Using SevenNet-0 within SevenNet, we calculated the substitution energy and change in volume per atom of 15 selenium-doped crystals. The results are collected in the table.

| crystal | crystal structure | defect | substitution energy (eV) | change in volume (%) |
|---|---|---|---|---|
| Si3N4 | I-43d | Se-doped, cell of 28 atoms | 5.2 | 6.3 |
| TiO2 | I4_1/amd | Se-doped, cell of 30 atoms | 5.0 | 5.9 |
| HfN | rock salt | Se-doped, cell of 32 atoms | 4.2 | 4.5 |
| AlAgO2 | P6_3/mmc | Se-doped, cell of 32 atoms | 4.1 | 5.5 |
| GeO2 | P4_12_12 | Se-doped, cell of 24 atoms | 3.0 | 6.9 |
| MgPt5P | P4/mmm | Se-doped, cell of 28 atoms | 2.0 | 1.7 |
| LuBi2ClO4 | P4/mmm | Se-doped, cell of 32 atoms | 2.0 | -1.0 |
| Ta6C2N | P312 | Se-doped, cell of 27 atoms | 2.0 | 4.6 |
| ZnS | wurtzite | Se-doped, cell of 36 atoms | 0.2 | 0.9 |
| ZrSn3S8 | R-3m | Se-doped, cell of 24 atoms | 0.0 | 0.9 |
| CdS | P6_3mc | Se-doped, cell of 48 atoms | 0.0 | 0.6 |
| KS | P-62m | Se-doped, cell of 36 atoms | 0.0 | 0.7 |
| Al4SbAs2P | P-42m | Se-doped, cell of 64 atoms | -0.2 | 0.3 |
| Ga2AsP | C2 | Se-doped, cell of 36 atoms | -0.3 | 0.8 |
| ZnSiP2 | R3m | Se-doped, cell of 28 atoms | -0.8 | 1.3 |

Of all entries, Se-doped GeO2 shows the largest change in volume per atom, 6.9 %, whereas the change in volume per atom of Se-doped LuBi2ClO4, -1.0 %, is the smallest. With some exceptions, the crystals with a higher substitution energy also show a larger change in volume per atom. A counterexample is given by Se-doped LuBi2ClO4 and Se-doped ZnSiP2. With a substitution energy of 2.0 eV, Se-doped LuBi2ClO4 exceeds Se-doped ZnSiP2 (-0.8 eV) in this respect, but its change in volume per atom, -1.0 %, is smaller than the 1.3 % found for Se-doped ZnSiP2. Averaged over the 3 crystals that contain nitrogen, the change in volume per atom is 5.1 %. The other crystals average 2.0 %.